Data set on crystals that contain potassium, with mean nearest-neighbour distance, density and minimum direct gap

PBE calculations in GPAW gave the mean nearest-neighbour distance, density and minimum direct gap listed here for 12 crystals that contain potassium. Unlike the other columns, the mean atomic mass followed directly from the formula.

| crystal | mean nearest-neighbour distance (Å) | density (g/cm³) | minimum direct gap (eV) | mean atomic mass (u) |
|---|---|---|---|---|
| CsKBr2 (R-3m) | 3.464 | 3.159 | 4.24 | 83.0 |
| KSb2 (C2/m) | 3.131 | 3.965 | 0.74 | 94.2 |
| K2SnTe3 (Cmce) | 3.059 | 4.246 | 0.99 | 96.6 |
| K4HgAs2 (R-3m) | 3.029 | 3.057 | 0.77 | 72.4 |
| KF (rock salt) | 2.707 | 2.433 | 5.98 | 29.0 |
| K3GaS3 (P2_1/c) | 2.686 | 2.317 | 2.78 | 40.5 |
| K2PdCl6 (Fm-3m) | 2.603 | 2.709 | 1.15 | 44.1 |
| KNaF2 (R-3m) | 2.482 | 2.565 | 5.96 | 25.0 |
| KAg2PS4 (I-42m) | 2.349 | 3.660 | 1.98 | 51.8 |
| K2Sn2O3 (R-3m) | 2.338 | 3.870 | 1.23 | 51.9 |
| KScHf2O6 (P4/mmm) | 2.193 | 6.543 | 2.09 | 53.7 |
| KNaBr2F8 (I422) | 2.070 | 3.014 | 3.02 | 31.2 |

The largest minimum direct gap was found for KF, at 5.98 eV. The smallest minimum direct gap was that of KSb2, at 0.74 eV. A tendency showed between minimum direct gap and mean atomic mass: as one rose, the other mostly fell. The comparison of CsKBr2 with K2PdCl6 ran the other way. With 4.24 eV against 1.15 eV, CsKBr2 had the larger minimum direct gap, yet its mean atomic mass of 83.0 u was higher than the 44.1 u of K2PdCl6. The 3 crystals that contain fluorine had a mean minimum direct gap of 4.99 eV, the others one of 1.77 eV. Volumes from PBE are usually slightly larger than measured ones, which makes the densities slightly too low.